Calculated values of volume per atom and Poisson's ratio for a set of crystals of four elements

The table below lists the volume per atom and Poisson's ratio of 11 crystals of four elements, all calculated with PET-OMat-S in UPET 0.3.1.

| crystal | structure | volume per atom (Å³) | Poisson's ratio |
|---|---|---|---|
| MgZn2HgS4 | P3m1 | 22.5 | 0.3264 |
| ZrWMo2Si4 | Pmm2 | 15.9 | 0.3332 |
| Zr7HfC3N5 | Cm | 12.4 | 0.2310 |
| Hg4TeSeS2 | Pmm2 | 30.3 | 0.3752 |
| YRh2ReSi2 | Cmmm | 16.5 | 0.2792 |
| GaCuSeS | Cc | 20.8 | 0.2979 |
| HfTi2VO8 | P-1 | 11.1 | 0.2815 |
| TiTa3Nb2C3 | Cm | 13.9 | 0.3014 |
| MgAg2SiTe4 | I-4 | 32.0 | 0.3335 |
| Cd2Hg2SeS3 | P3m1 | 27.5 | 0.3526 |
| ThLa2Cd3Ir3 | Amm2 | 23.2 | 0.3569 |

As a rule of thumb for this set, the higher the Poisson's ratio, the larger the volume per atom, with some exceptions. The trend does not hold for ZrWMo2Si4 and GaCuSeS. ZrWMo2Si4 has a higher Poisson's ratio than GaCuSeS (0.3332 and 0.2979). Its volume per atom of 15.9 Å³ is still smaller than the 20.8 Å³ of GaCuSeS. Similar Poisson's ratio does not guarantee similar volume per atom: ZrWMo2Si4 has 0.3332 and 15.9 Å³, while MgAg2SiTe4 has 0.3335 and 32.0 Å³.